Listed here are 8 gold vacancies in crystals that contain gold together with their outward shift of the neighbours and defect formation energy, as calculated in UPET at the PET-MAD-S 1.6 level.

| crystal | crystal structure | defect | mean outward shift of neighbours (Å) | defect formation energy (eV) |
|---|---|---|---|---|
| Al4CuAu | Cccm | Au vacancy, cell of 35 atoms | -0.159 | 1.503 |
| Y3Au4 | R-3 | Au vacancy (site 3 of 3), cell of 27 atoms | -0.024 | 1.969 |
| La2Au5Pd5 | P-3m1 | Au vacancy (8-fold site), cell of 35 atoms | -0.153 | 0.619 |
| AuSn2 | fluorite | Au vacancy, cell of 23 atoms | -0.131 | 0.698 |
| BaAu2 | P6/mmm | Au vacancy, cell of 35 atoms | -0.055 | -0.300 |
| SrAu5 | P6/mmm | Au vacancy (8-fold site), cell of 53 atoms | -0.078 | 0.750 |
| CuAuSn | I4/mmm | Au vacancy, cell of 29 atoms | -0.090 | 0.812 |
| NaAu2 | cubic Laves | Au vacancy, cell of 23 atoms | -0.056 | 0.298 |

The outward shift of the neighbours is largest for the Au vacancy in Y3Au4, at -0.024 Å, and smallest for the Au vacancy in Al4CuAu, at -0.159 Å. The outward shift of the neighbours and the defect formation energy do not appear to be related in any consistent way here.

Only neutral defects are considered, and the pure elements serve as the source and sink of atoms for their energies.